The electron affinity and minimum direct gap of 10 films that contain oxygen appear in the table that follows. They come from calculations with r2SCAN, carried out in VASP 6.6.1.

```
crystal	crystal structure	film	electron affinity (eV)	minimum direct gap (eV)
GeO2(101)	rutile	4.8 Å	4.54	4.042
TiO2(001)	I4_1/amd	4.8 Å	4.19	2.518
SrBiClO2(100)	Cmcm	8.5 Å	3.94	2.038
InHO2(100)	Pmn2_1	8.3 Å	4.41	2.011
ZrGeO4(010)	Cmmm	10.0 Å	5.99	1.256
Cu2O(111)	Pn-3m	7.2 Å	4.13	0.749
Ag2O(111)	Pn-3m	8.3 Å	4.45	0.722
ZnO(110)	rock salt	15.1 Å	4.70	0.609
ThAgPO(100)	P4/nmm	7.9 Å	3.01	0.288
MoO2(001)	Fd-3m	8.1 Å	4.14	0.262
```

The minimum direct gap is largest for GeO2(101) (4.042 eV) and smallest for MoO2(001) (0.262 eV). Knowing the electron affinity of a crystal in this table tells us little about its minimum direct gap.